**Volume per atom, basal-plane thermal expansion coefficient at 300 K, longitudinal speed of sound and transverse speed of sound calculated for crystals that contain tungsten**

This table reports the volume per atom, basal-plane thermal expansion coefficient at 300 K, longitudinal speed of sound and transverse speed of sound of 10 crystals that contain tungsten, calculated with PET-OMAD-S using UPET 0.3.1.

\begin{tabular}{lrrrr}
\hline
crystal & volume per atom (Å³) & basal-plane thermal expansion coefficient at 300 K (×10⁻⁶/K) & longitudinal speed of sound (km/s) & transverse speed of sound (km/s) \\
\hline
WSi (WC type) & 14.561 & 23 & 5.4 & 2.8 \\
TaW2N3 (R32) & 10.289 & 9 & 5.9 & 3.1 \\
TiWN2 (P-6m2) & 9.749 & 5 & 7.2 & 4.3 \\
WSiGe (I4mm) & 14.137 & 8 & 6.0 & 3.7 \\
WMo3 (P4/mmm) & 15.422 & 5 & 5.6 & 2.8 \\
NbWSi4 (P4/mmm) & 13.879 & 8 & 6.9 & 4.2 \\
VWSi4 (P4/mmm) & 12.953 & 8 & 7.3 & 4.5 \\
CuW (P4/nmm) & 13.862 & 6 & 4.6 & 2.2 \\
WN (WC type) & 10.106 & 10 & 5.7 & 2.7 \\
WMoSi4 (P4/mmm) & 13.327 & 7 & 7.2 & 4.5 \\
\hline
\end{tabular}

Within this set, the transverse speed of sound does not follow the basal-plane thermal expansion coefficient at 300 K in any obvious way.